## Calculated formation energy, band gap and shear modulus of crystals of space group Fm-3m that contain fluorine

For 6 crystals of space group Fm-3m that contain fluorine, the formation energy, band gap and shear modulus were calculated with PBEsol using VASP, and the results are collected in the table below.

```
crystal   formation energy (eV/atom)  band gap (eV)  shear modulus (GPa)
K2NiF6                         −2.23            1.7                   12
Cs2PdF6                        −2.17            2.3                    7
Na2MnF6                        −2.57            2.4                   13
K2SnF6                         −2.71            5.4                    7
LuYF6                          −4.06            6.4                   32
K2CaMgF6                       −3.39            6.7                   33
```

As a rule, though not in every case, the shear modulus is lower where the formation energy is higher. K2NiF6 and K2SnF6 go against this tendency. K2NiF6 has the higher formation energy (−2.23 eV/atom against −2.71 eV/atom), yet its shear modulus is higher (12 GPa against 7 GPa).